Calculated band gap, electron affinity and ionisation energy for 8 films with (001) faces. Method HSE06, program Quantum ESPRESSO. Geometry from a prior relaxation with PBE.

\begin{tabular}{lrrrrr}
\hline
crystal & crystal structure & film & band gap (eV) & electron affinity (eV) & ionisation energy (eV) \\
\hline
LuN(001) & rock salt & 14.3 Å & 1.17 & 2.67 & 3.8 \\
ScN(001) & rock salt & 4.5 Å & 1.53 & 2.37 & 3.9 \\
SrS(001) & rock salt & 12.1 Å & 3.55 & 1.62 & 5.2 \\
Sr2Ca3Br10(001) & – & 11 Å, Sr at the surface & 5.09 & 1.67 & 6.8 \\
CaBr2(001) & – & 11 Å, Ca at the surface & 5.23 & 1.91 & 7.1 \\
KBH4(001) & F-43m & 10.0 Å & 6.89 & 0.69 & 7.6 \\
CsAg2Cl3(001) & – & 11 Å, Ag at the surface & 2.58 & 5.22 & 7.8 \\
AlPO4(001) & P2\_1 & 9.0 Å & 5.38 & 3.70 & 9.1 \\
\hline
\end{tabular}

Of all entries, KBH4(001) has the largest band gap and LuN(001) the smallest (6.89 eV and 1.17 eV). Where the ionisation energy is higher, the band gap is mostly larger too. CsAg2Cl3(001) and Sr2Ca3Br10(001) go against the trend. Ionisation energy: 7.8 eV and 6.8 eV. Band gap: 2.58 eV and 5.09 eV, so the band gap of CsAg2Cl3(001) is smaller.